# Calculated band gap and formation energy for crystals of space group Pmmm that contain lead

We calculated the band gap and formation energy of 10 crystals of space group Pmmm that contain lead with PBE, using GPAW. The table collects the results. The mean atomic mass is read off the formula. It is not an output of the calculations.

| crystal | band gap (eV) | mean atomic mass (u) | formation energy (eV/atom) |
|---|---|---|---|
| ZrPb3F10 | 3.166 | 64 | −2.753 |
| SnPb3F10 | 2.299 | 66 | −2.279 |
| TiPb3F10 | 1.997 | 61 | −2.551 |
| K2SnPbICl5 | 1.057 | 71 | −1.329 |
| Si2SnPbO8 | 0.146 | 43 | −1.585 |
| Na2In3Pb3 | 0.000 | 127 | −0.103 |
| Li2In3Sn2Pb | 0.000 | 100 | −0.139 |
| SiGePb2O8 | 0.000 | 54 | −1.291 |
| Sn2Pb2TeSe3 | 0.000 | 127 | −0.440 |
| Sn2Pb2TeS3 | 0.000 | 109 | −0.389 |

Split the table: 3 crystals contain fluorine. Their mean band gap is 2.487 eV, against 0.172 eV for the rest. Crystals with a higher formation energy mostly have a smaller band gap. TiPb3F10 and SnPb3F10 are one counterexample. The formation energy of SnPb3F10 (−2.279 eV/atom) is higher than that of TiPb3F10 (−2.551 eV/atom), but the band gap of SnPb3F10 (2.299 eV) is larger than that of TiPb3F10 (1.997 eV).

Band gaps calculated with PBE are usually smaller than measured ones.